## Films with (11-20) faces: surface energy and minimum direct gap

Calculations with r2SCAN+rVV10 in the unnamed code give the surface energy and minimum direct gap of 15 films with (11-20) faces, collected in the table below.

```json
[
  {"crystal": "ZnMoN2(11-20)", "crystal structure": "P6_3/mmc", "film": "5.8 Å", "surface energy (J/m²)": 3.01, "minimum direct gap (eV)": 0.31},
  {"crystal": "WSiC2(11-20)", "crystal structure": "P3m1", "film": "4.6 Å", "surface energy (J/m²)": 2.42, "minimum direct gap (eV)": 0.37},
  {"crystal": "RbPb2AsBr2(11-20)", "crystal structure": "P-6m2", "film": "6.4 Å", "surface energy (J/m²)": 0.42, "minimum direct gap (eV)": 0.85},
  {"crystal": "Y2ZnNiO6(11-20)", "crystal structure": "R-3", "film": "10.9 Å", "surface energy (J/m²)": 1.57, "minimum direct gap (eV)": 0.87},
  {"crystal": "Al3GaP2N2(11-20)", "crystal structure": "P3m1", "film": "8.7 Å", "surface energy (J/m²)": 0.61, "minimum direct gap (eV)": 1.34},
  {"crystal": "HgZnTe2(11-20)", "crystal structure": "R3m", "film": "6.8 Å", "surface energy (J/m²)": 0.33, "minimum direct gap (eV)": 1.39},
  {"crystal": "Zn2AsBr(11-20)", "crystal structure": "R3m", "film": "8.1 Å", "surface energy (J/m²)": 0.35, "minimum direct gap (eV)": 1.63},
  {"crystal": "BaMg2As2(11-20)", "crystal structure": "P-3m1", "film": "8.9 Å", "surface energy (J/m²)": 0.86, "minimum direct gap (eV)": 1.66},
  {"crystal": "BaNiF6(11-20)", "crystal structure": "R-3m", "film": "11.0 Å", "surface energy (J/m²)": 0.41, "minimum direct gap (eV)": 1.93},
  {"crystal": "MgZn3O4(11-20)", "crystal structure": "P3m1", "film": "4.9 Å", "surface energy (J/m²)": 1.45, "minimum direct gap (eV)": 2.27},
  {"crystal": "ZrZnN2(11-20)", "crystal structure": "P3m1", "film": "9.8 Å", "surface energy (J/m²)": 1.82, "minimum direct gap (eV)": 2.66},
  {"crystal": "MgCdS2(11-20)", "crystal structure": "P3m1", "film": "8.1 Å", "surface energy (J/m²)": 0.62, "minimum direct gap (eV)": 2.98},
  {"crystal": "LiTaO3(11-20)", "crystal structure": "R3c", "film": "10.4 Å", "surface energy (J/m²)": 1.62, "minimum direct gap (eV)": 4.00},
  {"crystal": "ZrGe2O6(11-20)", "crystal structure": "P-31m", "film": "9.8 Å", "surface energy (J/m²)": 1.63, "minimum direct gap (eV)": 4.21},
  {"crystal": "CaClF(11-20)", "crystal structure": "P6_3/mmc", "film": "9.8 Å", "surface energy (J/m²)": 0.78, "minimum direct gap (eV)": 5.67}
]
```

Knowing the minimum direct gap of a crystal here says little about its surface energy. ZnMoN2(11-20) tops the list for surface energy with 3.01 J/m², while HgZnTe2(11-20) comes last with 0.33 J/m². Split the table in two. The 3 crystals that contain arsenic average 0.54 J/m² in surface energy, the remainder 1.36 J/m².